For 19 single layers we have calculated the ionisation energy and electron affinity with r2SCAN, using VASP 6.6.1, and the results are collected in the following table. A word on the structures: they were relaxed with PBE+D3(BJ) before the calculations reported here.

```
crystal  ionisation energy (eV)  electron affinity (eV)
Ta2ZnS4                    5.56                    5.20
SnS2                       7.06                    5.16
MoSe2                      5.50                    3.83
TiS2                       5.89                    5.78
WS2                        5.88                    3.83
MgCl2                      8.63                    1.63
InTe                       5.72                    3.73
VClO                       5.59                    5.43
As                         4.29                    3.81
NiO2                       8.84                    7.15
PtS2                       6.64                    4.61
NaBiCl4                    7.88                    4.67
VCl3                       6.55                    5.99
TeO2                       6.23                    3.32
ZrSe2                      5.86                    5.17
BiSbTe3                    5.28                    4.16
ZrS2                       6.71                    5.30
InSe                       6.30                    4.20
Pd3P2S8                    6.69                    4.64
```

Between the ionisation energy and the electron affinity no clear relation can be seen in this table. The ionisation energy spans a range from 4.29 eV for As up to 8.84 eV for NiO2. Among the 4 crystals that contain chlorine, the mean ionisation energy is 7.16 eV. The remaining crystals have a mean of 6.16 eV.